Crystals with the Heusler structure: shear modulus, Fermi velocity, lattice parameter a and bulk modulus

8 crystals with the Heusler structure listed. Their shear modulus, Fermi velocity, lattice parameter a and bulk modulus were calculated with vdW-DF-cx, run in SIESTA.

```
crystal,shear modulus (GPa),mean Fermi velocity (×10⁵ m/s),a (Å),bulk modulus (GPa)
Li2AgAu,23,10.012,6.22,58
Zn2AgAu,40,14.717,6.26,150
LiLuCu2,13,5.435,6.38,78
LiIn2Rh,38,8.870,6.49,94
LiIn2Ir,39,8.770,6.51,112
LuTlCu2,45,7.985,6.51,107
LiIn2Pt,30,11.264,6.59,87
Cd2AgAu,27,14.923,6.65,111
```

LuTlCu2 has the highest shear modulus in the table, 45 GPa. LiLuCu2 has the lowest, 13 GPa. Bulk modulus and shear modulus tend to rise together here. There are exceptions. LiIn2Ir is an exception with respect to LuTlCu2. Its bulk modulus is higher (112 GPa against 107 GPa), but its shear modulus is lower (39 GPa against 45 GPa).